Calculated mean nearest-neighbour distance, density of states near the Fermi level and work function of films that contain tantalum

Below are calculated values for 7 films that contain tantalum. The table gives the mean nearest-neighbour distance, density of states near the Fermi level and work function, computed with r2SCAN+rVV10 in the unnamed plane-wave code.

| crystal | crystal structure | film | mean nearest-neighbour distance (Å) | DOS within 0.2 eV of the Fermi level (states/eV per atom) | work function (eV) |
|---|---|---|---|---|---|
| Ta3WMo2(110) | P4/mmm | 9.0 Å | 2.7273 | 0.79 | 4.825 |
| Ta2Ni3(110) | P4/nmm | 4.4 Å | 2.4087 | 0.66 | 4.692 |
| Ta2BP(11-20) | R-3m | 6.7 Å | 2.2661 | 0.46 | 4.570 |
| TaWMo(100) | I4mm | 6.4 Å | 2.6151 | 0.72 | 4.390 |
| TaWC(11-20) | P3m1 | 6.1 Å | 2.0880 | 0.59 | 4.070 |
| Hf2TaSi2(100) | P4/mbm | 6.8 Å | 2.5823 | 0.76 | 4.010 |
| Zr2TaSiC4(11-20) | P3m1 | 8.5 Å | 2.0042 | 0.26 | 3.254 |

In general, a higher density of states near the Fermi level goes with a larger mean nearest-neighbour distance. TaWC(11-20) and Ta2BP(11-20) break the tendency. With 0.59 states/eV per atom, TaWC(11-20) has a higher density of states near the Fermi level than Ta2BP(11-20), which has 0.46 states/eV per atom. Yet the mean nearest-neighbour distance of TaWC(11-20), 2.0880 Å, is smaller than that of Ta2BP(11-20), 2.2661 Å. The largest mean nearest-neighbour distance belongs to Ta3WMo2(110), at 2.7273 Å. The smallest belongs to Zr2TaSiC4(11-20), at 2.0042 Å.